Table of density of states near the Fermi level and change in volume per atom for point defects in crystals that contain carbon

For 13 point defects in crystals that contain carbon, the density of states near the Fermi level and change in volume per atom were calculated with r2SCAN using GPAW 26.7.0 and are given below.

| crystal | crystal structure | defect | DOS within 0.4 eV of the Fermi level (states/eV per atom) | change in volume (%) |
|---|---|---|---|---|
| Si3Ge4C | P3m1 | Sn-doped, cell of 32 atoms | 0.10 | 1.9 |
| HfTi2C3 | P-3m1 | 25% W | 0.19 | -0.1 |
| V2AlC | P6_3/mmc | In-doped, cell of 32 atoms | 0.56 | 1.5 |
| Zr2CN | P4/mmm | 16.7% Hf | 0.24 | -0.7 |
| Si2GeC | P-4m2 | 25% Al | 0.13 | 1.5 |
| Zr2SnC | P6_3/mmc | 25% Ga | 0.33 | -1.5 |
| Si3C | C2/m | 25% B | 0.10 | 0.6 |
| NbSiC2 | P6_3mc | P-doped, cell of 32 atoms | 0.35 | 3.0 |
| NbC | rock salt | 25% Cl | 0.34 | 11.3 |
| TaMoC2 | P-6m2 | 25% Nb | 0.50 | 0.0 |
| TaNbCN | P3m1 | 25% Zr | 0.39 | 1.7 |
| Si4GeC3 | Pmm2 | Al-doped, cell of 32 atoms | 0.07 | 0.0 |
| WSiC2 | P3m1 | 25% In | 0.27 | 3.7 |

In this set, Al-doped Si4GeC3 has the lowest density of states near the Fermi level, 0.07 states/eV per atom, and In-doped V2AlC the highest, 0.56 states/eV per atom. No clear link between the change in volume per atom and the density of states near the Fermi level is apparent in these data. Averaged over the 3 crystals that contain germanium, the density of states near the Fermi level is 0.10 states/eV per atom, compared with 0.33 states/eV per atom for the rest.